Calculated band gap, density and volume per atom of crystals that contain phosphorus

We calculated the band gap, density and volume per atom for 8 crystals that contain phosphorus with PBEsol+D3 in GPAW, and the results are listed below. Unlike the other columns, the mean atomic mass is not calculated from the crystal structure but from the formula alone.

```
crystal,band gap (eV),density (g/cm³),mean atomic mass (u),volume per atom (Å³)
Al3GaP4 (P-43m),1.487,2.812,34.32,20.265
Ga2SbP (P-4m2),0.193,5.066,73.05,23.942
Na3PS4 (I-43m),2.045,2.350,28.52,20.154
In2AsP (P3m1),0.160,5.331,83.88,26.130
Ga3As2P (I-4m2),0.896,4.945,65.00,21.828
AlB3P4 (Amm2),0.205,2.798,22.91,13.598
Al2AsP (P3m1),1.494,3.099,39.96,21.415
GaAlP2 (Pmn2_1),1.452,3.247,39.66,20.283
```

The density runs from 2.350 g/cm³ for Na3PS4 up to 5.331 g/cm³ for In2AsP. Crystals with a higher density mostly have a higher mean atomic mass as well.

The trend is not followed by AlB3P4 and Na3PS4. The density of AlB3P4 is higher (2.798 g/cm³, against 2.350 g/cm³ for Na3PS4), while the mean atomic mass of AlB3P4, at 22.91 u, is lower than the 28.52 u of Na3PS4. You might expect the crystal with heavier atoms to be denser. For Na3PS4 and AlB3P4 it goes the other way, because the atoms of Na3PS4 take up more room (20.154 Å³ against 13.598 Å³). Density is simply mean atomic mass divided by volume per atom, so the volume wins here. On average, the density is 2.989 g/cm³ for the 4 crystals that contain aluminium and 4.423 g/cm³ for the remaining ones.